**Results on distance to the site's neighbours, change in volume per atom and maximum gap near the Fermi level for fluorine-doped crystals**

For 14 fluorine-doped crystals, the distance to the site's neighbours, change in volume per atom and maximum gap near the Fermi level have been calculated with PBEsol, using VASP. The results are collected in the table below.

\begin{tabular}{lrrrrr}
\hline
crystal & crystal structure & defect & mean distance to neighbours (Å) & change in volume (\%) & max. gap near the Fermi level (eV) \\
\hline
ZrHf3O8 & Amm2 & F-doped, cell of 24 atoms & 2.13 & 0.440 & 4.126 \\
MgO & rock salt & F-doped, cell of 32 atoms & 2.22 & 3.456 & 4.086 \\
Sc2O3 & P-3m1 & F-doped, cell of 30 atoms & 2.21 & 0.731 & 3.606 \\
Al4CO4 & Cmc2\_1 & F-doped, cell of 36 atoms & 2.01 & 1.056 & 3.419 \\
SiGeN2O & Cm & F-doped, cell of 30 atoms & 1.82 & 1.823 & 3.268 \\
TiO2 & Fd-3m & F-doped, cell of 24 atoms & 1.93 & 1.443 & 3.261 \\
SnSiO4 & P2\_1 & F-doped, cell of 24 atoms & 1.77 & 1.867 & 2.705 \\
BN & zinc blende & F-doped, cell of 32 atoms & 1.85 & 2.580 & 2.603 \\
SrTiO3 & P4/mbm & F-doped, cell of 30 atoms & 2.09 & 0.735 & 1.943 \\
BaSrTi2O6 & Amm2 & F-doped, cell of 30 atoms & 2.17 & 0.241 & 1.912 \\
Ca6PtO8 & Fm-3m & F-doped, cell of 60 atoms & 2.44 & 0.095 & 1.768 \\
Mg3Zn5O8 & Pm & F-doped, cell of 32 atoms & 2.18 & 2.031 & 1.391 \\
MgZnO2 & P4/mmm & F-doped, cell of 32 atoms & 2.24 & 2.722 & 1.205 \\
NbSi2BiO8 & I-4m2 & F-doped, cell of 36 atoms & 1.67 & 1.792 & 1.112 \\
\hline
\end{tabular}

The values of change in volume per atom are bounded by those of F-doped MgO and F-doped Ca6PtO8, at 3.456 % and 0.095 % respectively. A comparison of change in volume per atom and distance to the site's neighbours across the table reveals no clear trend. The 3 crystals that contain magnesium have a mean change in volume per atom of 2.736 %, compared with 1.164 % for the others.